I ran PBEsol calculations in Quantum ESPRESSO for 7 crystals that contain lead and collected their volume per atom and Poisson's ratio in the table below.

```
crystal     structure  volume per atom (Å³)  Poisson's ratio
Cd3PbTe4        P-43m                  37.3           0.4399
Au3Pb      Cu3Au type                  19.5           0.4733
YCu2Pb        Heusler                  18.3           0.3422
Ba2SnPbO6       Fm-3m                  14.9           0.2474
PbSb2O6         P-31m                  14.7           0.3043
Co3PbN          Pm-3m                  11.5           0.3104
SiGe2PbO8        Cmmm                  10.0           0.2797
```

Sorting by volume per atom roughly sorts by Poisson's ratio too, since larger volumes per atom tend to come with higher Poisson's ratios. I note Ba2SnPbO6 against Co3PbN as an exception: the volume per atom is 14.9 Å³ vs. 11.5 Å³, so the volume per atom of Ba2SnPbO6 is larger, while its Poisson's ratio, 0.2474, is lower than the 0.3104 I get for Co3PbN. I get the highest Poisson's ratio for Au3Pb, at 0.4733, and the lowest Poisson's ratio for Ba2SnPbO6, at 0.2474. The 3 crystals that contain oxygen have a mean Poisson's ratio of 0.2771, the others one of 0.3915.